## Distance to the site's neighbours and change in volume per atom across point defects in crystals that contain tin

The table lists distance to the site's neighbours and change in volume per atom for 17 point defects in crystals that contain tin. All values were calculated with optB88-vdW in CP2K.

```json
[
  {"crystal": "GeSn", "crystal structure": "P3m1", "defect": "Si-doped, cell of 24 atoms", "mean distance to neighbours (Å)": 2.56, "change in volume (%)": -0.785},
  {"crystal": "SnSe2", "crystal structure": "CdI2 type", "defect": "Rh-doped, cell of 27 atoms", "mean distance to neighbours (Å)": 2.55, "change in volume (%)": -3.851},
  {"crystal": "BaSnO3", "crystal structure": "cubic perovskite", "defect": "Ge-doped, cell of 40 atoms", "mean distance to neighbours (Å)": 2.00, "change in volume (%)": -1.616},
  {"crystal": "SiGe5Sn2", "crystal structure": "P3m1", "defect": "B-doped, cell of 32 atoms", "mean distance to neighbours (Å)": 2.30, "change in volume (%)": -2.817},
  {"crystal": "TiSnS4", "crystal structure": "P-3m1", "defect": "6.25% As", "mean distance to neighbours (Å)": 2.62, "change in volume (%)": -0.568},
  {"crystal": "SnC", "crystal structure": "wurtzite", "defect": "Sb-doped, cell of 36 atoms", "mean distance to neighbours (Å)": 2.24, "change in volume (%)": 0.945},
  {"crystal": "Sn", "crystal structure": "diamond", "defect": "P-doped, cell of 32 atoms", "mean distance to neighbours (Å)": 2.73, "change in volume (%)": -1.155},
  {"crystal": "BaAu2SnS4", "crystal structure": "C222_1", "defect": "Bi-doped, cell of 32 atoms", "mean distance to neighbours (Å)": 2.72, "change in volume (%)": 0.314},
  {"crystal": "SnPbTeS", "crystal structure": "R3m", "defect": "As-doped, cell of 28 atoms", "mean distance to neighbours (Å)": 3.09, "change in volume (%)": -1.313},
  {"crystal": "Si5Sn3", "crystal structure": "Pm", "defect": "5% B", "mean distance to neighbours (Å)": 2.26, "change in volume (%)": -2.866},
  {"crystal": "K2SnAs2S6", "crystal structure": "P-3", "defect": "Si-doped, cell of 33 atoms", "mean distance to neighbours (Å)": 2.05, "change in volume (%)": 3.059},
  {"crystal": "SiGe2Sn", "crystal structure": "R3m", "defect": "B-doped, cell of 28 atoms", "mean distance to neighbours (Å)": 2.21, "change in volume (%)": -3.415},
  {"crystal": "CuAgHgSnTe4", "crystal structure": "I-4", "defect": "Pd-doped, cell of 40 atoms", "mean distance to neighbours (Å)": 2.66, "change in volume (%)": 0.509},
  {"crystal": "YNbNi2Sn2", "crystal structure": "R3m", "defect": "Ca-doped, cell of 24 atoms", "mean distance to neighbours (Å)": 3.03, "change in volume (%)": 0.440},
  {"crystal": "HfSnS4", "crystal structure": "P2/m", "defect": "La-doped, +1.5% biaxial strain in the (100) plane, cell of 24 atoms", "mean distance to neighbours (Å)": 2.84, "change in volume (%)": 0.339},
  {"crystal": "SiSn3C4", "crystal structure": "P-43m", "defect": "P-doped, cell of 32 atoms", "mean distance to neighbours (Å)": 2.44, "change in volume (%)": 3.581},
  {"crystal": "Si11Sn", "crystal structure": "Cm", "defect": "9.09% Ga", "mean distance to neighbours (Å)": 2.46, "change in volume (%)": 1.569}
]
```

Is distance to the site's neighbours related to change in volume per atom in this table? Not in any clear way. The largest distance to the site's neighbours in the table belongs to As-doped SnPbTeS. The smallest belongs to Ge-doped BaSnO3.